Overview of band gap, ionisation energy and layer spacing for sheets that contain cadmium

You'll find 11 sheets that contain cadmium listed below together with their band gap, ionisation energy and layer spacing, each calculated with PBE+D3(BJ) using Quantum ESPRESSO.

```
crystal	form	band gap (eV)	ionisation energy (eV)	layer spacing (Å)
CdI2	parallel, I over Cd	2.2	6.3	6.8805
CdBr2	3 layers	3.0	7.2	6.3277
ZnCdBr4	2 layers	3.1	7.0	6.2849
ZnCdBr2Cl2	2 layers	3.3	7.2	6.1208
ZnCd3Cl8	2 layers	3.8	7.9	5.9078
ZnCd2Cl6	2 layers	3.9	7.9	5.8872
CdCl2	3 layers	3.7	8.0	5.8833
ZnCdCl4	3 layers	3.8	7.8	5.8830
CdHgCl4	2 layers	2.6	7.6	5.8763
CaCdCl4	2 layers	4.0	8.0	5.8267
CdF2	parallel, F over a deeper F	3.4	8.8	4.2819
```

Of all the crystals here, CdF2 has the highest ionisation energy (8.8 eV) and CdI2 the lowest (6.3 eV). If you compare two crystals, the one with the larger layer spacing usually has the lower ionisation energy. ZnCd3Cl8 goes against this: its layer spacing is larger than that of CdHgCl4 (5.9078 Å against 5.8763 Å), yet its ionisation energy is higher (7.9 eV against 7.6 eV).